### Minimum direct gap, electron affinity and ionisation energy of films that contain gallium

This table covers 9 films that contain gallium. For each, it gives the minimum direct gap, electron affinity and ionisation energy, calculated with PBEsol in GPAW 26.7.0. We used structures relaxed with PBE.

| crystal | crystal structure | film | minimum direct gap (eV) | electron affinity (eV) | ionisation energy (eV) |
|---|---|---|---|---|---|
| ScGaO3(100) | C2/m | 6.3 Å | 3.540 | 3.17 | 6.7 |
| GaN(10-10) | – | 11 Å, Ga at the surface | 1.573 | 4.25 | 5.8 |
| Al2GaInP4(010) | Cm | 4.0 Å | 2.185 | 3.64 | 5.7 |
| GaAlP2(11-20) | P3m1 | 7.8 Å | 1.929 | 3.88 | 5.7 |
| AlGaIn2P4(11-20) | P3m1 | 10.1 Å | 1.552 | 3.86 | 5.4 |
| Ga3AsP2(11-20) | P3m1 | 7.9 Å | 1.527 | 4.12 | 5.3 |
| Ga2InAsP2(100) | Imm2 | 8.1 Å | 1.336 | 3.98 | 5.2 |
| Ga2PN(11-20) | – | 8 Å, N at the surface | 0.851 | 4.31 | 5.2 |
| GaAs(110) | zinc blende | 16.3 Å | 0.739 | 4.12 | 4.9 |

ScGaO3(100) has the largest minimum direct gap, 3.540 eV. GaAs(110) has the smallest minimum direct gap, 0.739 eV. Crystals with a larger minimum direct gap tend to have a higher ionisation energy. Al2GaInP4(010) and GaN(10-10) go against this trend. The minimum direct gap of Al2GaInP4(010) is larger (2.185 eV against 1.573 eV). Yet its ionisation energy is lower: 5.7 eV against 5.8 eV. On average, the minimum direct gap is 1.201 eV for the 3 crystals that contain arsenic. For the rest, it is 1.938 eV.